### Crystals that contain sulfur: calculated formation energy, band gap and density

Using PBE in VASP 6.6.1, we computed the formation energy, band gap and density of 9 crystals that contain sulfur. The table summarizes what came out.

```
crystal	formation energy (eV/atom)	band gap (eV)	density (g/cm³)
WMoS6 (Pmma)	-0.09	0.00	2.984
Pb5Te4S (R3m)	-0.28	0.57	5.925
HfSnS4 (I-4)	-0.76	1.52	3.743
WTeSO9 (P3m1)	-0.93	0.00	5.534
Mg2ZnS3 (Immm)	-1.11	1.40	3.333
Zr3PtS8 (R-3m)	-1.16	0.47	4.411
Hf3TiS8 (P-4m2)	-1.20	0.37	5.830
ZnSO4 (I-4)	-1.44	4.50	2.805
ZrTi3S5O3 (Amm2)	-1.82	0.00	3.412
```

There is no clear connection here between density and formation energy. Averaged over the 3 crystals that contain oxygen, the formation energy is -1.40 eV/atom, compared with -0.77 eV/atom for the remaining crystals. The formation energy spans a range from -1.82 eV/atom for ZrTi3S5O3 up to -0.09 eV/atom for WMoS6. Pb5Te4S and Hf3TiS8 are close in density, at 5.925 g/cm³ and 5.830 g/cm³, while their formation energy differs noticeably: -0.28 eV/atom for Pb5Te4S, -1.20 eV/atom for Hf3TiS8.